Films with (0001) faces that contain tin: calculated electron affinity, ionisation energy and minimum direct gap

This table gives the electron affinity, ionisation energy and minimum direct gap of 9 films with (0001) faces that contain tin, as obtained from PBEsol calculations carried out in Quantum ESPRESSO.

| crystal | crystal structure | film | electron affinity (eV) | ionisation energy (eV) | minimum direct gap (eV) |
|---|---|---|---|---|---|
| CaSnO3(0001) | R-3 | 20.3 Å | 1.34 | 4.4 | 3.2 |
| RbSn3(0001) | P6_3/mmc | 5.4 Å | 2.96 | 3.5 | 0.5 |
| MgTi2SnO6(0001) | – | 9 Å, Sn at the surface | 2.97 | 5.9 | 3.1 |
| MgSnO3(0001) | R-3 | 9.4 Å | 3.13 | 6.2 | 3.1 |
| SiSn(0001) | P-6m2 | 20.9 Å, H-capped | 4.12 | 4.3 | 0.2 |
| Sn(0001) | P6_3/mmc | 3.8 Å, H-capped | 4.21 | 4.9 | 0.7 |
| ZnSnO3(0001) | R-3 | 9.4 Å | 4.87 | 7.0 | 2.1 |
| CdSnO3(0001) | R-3 | 15.0 Å | 4.97 | 6.4 | 1.4 |
| SnO2(0001) | P3_221 | 6.3 Å | 6.37 | 7.8 | 1.5 |

In most cases, a larger electron affinity goes together with a higher ionisation energy. The trend does not hold for SiSn(0001) and MgTi2SnO6(0001). Although SiSn(0001) has the larger electron affinity of the two (4.12 eV against 2.97 eV), its ionisation energy is lower than that of MgTi2SnO6(0001) (4.3 eV against 5.9 eV).

Here, too, the tendency does not hold for Sn(0001) compared with MgSnO3(0001). With 4.21 eV, Sn(0001) has the larger electron affinity of the two (against 3.13 eV for MgSnO3(0001)), but its ionisation energy, 4.9 eV, is lower than that of MgSnO3(0001), 6.2 eV. The 6 crystals that contain oxygen have a mean ionisation energy of 6.3 eV, compared with 4.2 eV for the remaining crystals. Although the electron affinity of RbSn3(0001) (2.96 eV) is close to that of MgTi2SnO6(0001) (2.97 eV), the two differ clearly in ionisation energy, with 3.5 eV and 5.9 eV.